# Crystals of space group Cm, calculated volume per atom, formation energy and density

For 8 crystals of space group Cm, the volume per atom, formation energy and density were calculated with PBEsol using VASP. The results are given below. No calculation is involved in the mean atomic mass, which is determined by the formula.

```
crystal        mean atomic mass (u)  volume per atom (Å³)  formation energy (eV/atom)  density (g/cm³)
In8CdHgSb8Se2                   118                 33.58                      −0.120              5.8
AlGa3Bi2SbP                     101                 27.65                      −0.058              6.1
AlGaIn4As3P3                     73                 24.93                      −0.246              4.9
Al3GaSe6                         62                 21.88                      −0.718              4.7
GaIn5N6                          61                 14.76                      −0.102              6.8
Si8Ge3C                          38                 19.75                       0.256              3.2
Si7SnC4                          30                 13.54                       0.343              3.7
CrAlB3                           22                  8.95                      −0.125              4.1
```

The largest volume per atom in the table belongs to In8CdHgSb8Se2, at 33.58 Å³. The smallest volume per atom belongs to CrAlB3, at 8.95 Å³. Crystals with a higher mean atomic mass tend to have a larger volume per atom. GaIn5N6 and Si8Ge3C run against this tendency: GaIn5N6 has the higher mean atomic mass (61 u against 38 u), yet its volume per atom is smaller (14.76 Å³ against 19.75 Å³).